Listed are 13 crystals that contain silicon with their degree of spin polarisation near the Fermi level and net spin moment per atom, as calculated by LDA in VASP 6.6.1. All calculations were performed on structures relaxed with PBEsol.

```
crystal            degree of spin polarisation (%)  net moment per atom (μB)
ZrIrMo2Si4 (Pm)                                  3                     0.050
Co3RuSi3Ge (R3)                                 21                     0.082
CrCo2Si (Heusler)                               66                     1.002
NbMnSi2 (P2_1)                                   8                     0.157
Cr3Si4As2 (C222)                                30                     0.135
MnCrSi2 (Pmn2_1)                                57                     0.240
Cd2MoSiO6 (Fm-3m)                               20                     0.098
CoNiMo2Si2 (R-3m)                               15                     0.192
Co3Si2Ge (Cmmm)                                 33                     0.172
Co3NiSiGe (P3m1)                                 4                     0.066
CoSi (CsCl type)                                36                     0.148
Co5PtSi3 (Amm2)                                 44                     0.361
FeCo3Si2 (C2/m)                                 47                     0.597
```

For CrCo2Si, a net spin moment per atom of 1.002 μB is obtained, the largest in the table. The smallest, 0.050 μB, is obtained for ZrIrMo2Si4. A general tendency is seen: as the degree of spin polarisation near the Fermi level becomes higher, the net spin moment per atom mostly becomes larger too. An exception is seen for Co3RuSi3Ge and NbMnSi2: Co3RuSi3Ge has the higher degree of spin polarisation near the Fermi level of the two (21 % against 8 %), yet its net spin moment per atom is smaller (0.082 μB against 0.157 μB). The tendency is also broken by Cr3Si4As2 and CoNiMo2Si2: the degree of spin polarisation near the Fermi level is higher for Cr3Si4As2 (30 %) than for CoNiMo2Si2 (15 %), yet the net spin moment per atom of Cr3Si4As2, 0.135 μB, is smaller than the 0.192 μB found for CoNiMo2Si2. Among the 3 crystals that contain chromium, the net spin moment per atom averages 0.459 μB, against 0.192 μB among the others.

Calculations of this kind do not show whether all of these crystals can be made, and some of them exist only on paper.